Surface energy and mean nearest-neighbour distance in films that contain aluminium, computed values

For 10 films that contain aluminium, surface energy and mean nearest-neighbour distance were computed using SevenNet-l3i5 in SevenNet, and the results are collected below.

| crystal | crystal structure | film | surface energy (J/m²) | mean nearest-neighbour distance (Å) |
|---|---|---|---|---|
| Al2InAsN2(11-20) | P3m1 | 5.2 Å | 0.657 | 1.9949 |
| AlIn3P4(010) | Cm | 6.2 Å | 0.661 | 2.4685 |
| AlGa4AsP4(11-20) | R3m | 7.8 Å | 0.703 | 2.3566 |
| Ti2AlCu(110) | Pmmm | 4.6 Å | 1.302 | 2.6195 |
| TiAl2(010) | Cmmm | 6.1 Å | 1.519 | 2.7345 |
| Al6FeMo(010) | C2/m | 3.6 Å | 1.538 | 2.5320 |
| AlFe(110) | CsCl type | 10.2 Å | 1.553 | 2.4616 |
| TiAlNi2(110) | Heusler | 8.2 Å | 1.574 | 2.4525 |
| TaAl(110) | P4/mmm | 9.9 Å | 2.025 | 2.8400 |
| Al2GaInN4(100) | I-4 | 11.5 Å | 2.377 | 1.8958 |

Plotted against each other, mean nearest-neighbour distance and surface energy show no clear pattern for these crystals. Of all entries, Al2GaInN4(100) has the highest surface energy (2.377 J/m²) and Al2InAsN2(11-20) the lowest (0.657 J/m²).